This section looks at 9 crystals that contain carbon. For each of them, the Young's modulus and elastic constant C33 were calculated with MACE-MPA-0, using MACE 0.3.16.

```
crystal,structure,Young's modulus (GPa),C33 (GPa)
Li2CS3,P6_3/mcm,55,62.1
HfTi2CN2,I4mm,441,511.2
Ge3Pb2C,P3m1,33,73.0
Al2CO,R3m,203,211.9
HfTaNbC3,I4mm,523,673.7
Zr4HfCN4,R-3m,374,431.9
Mn6InAuC2,P4/mmm,196,235.1
In4C3,R-3m,56,51.4
CdHgC2O6,R-3,52,73.1
```

The highest Young's modulus is found for HfTaNbC3 and the lowest for Ge3Pb2C, with values of 523 GPa and 33 GPa. Crystals with a higher elastic constant C33 mostly have a higher Young's modulus as well, although this is a tendency and not a strict rule. Ge3Pb2C and In4C3 go against this tendency. Ge3Pb2C has the higher elastic constant C33 of the two (73.0 GPa against 51.4 GPa), but its Young's modulus (33 GPa) is lower than that of In4C3 (56 GPa). Taking only the 3 crystals that contain hafnium, the mean Young's modulus comes out as 446 GPa, compared with 99 GPa for the remaining ones.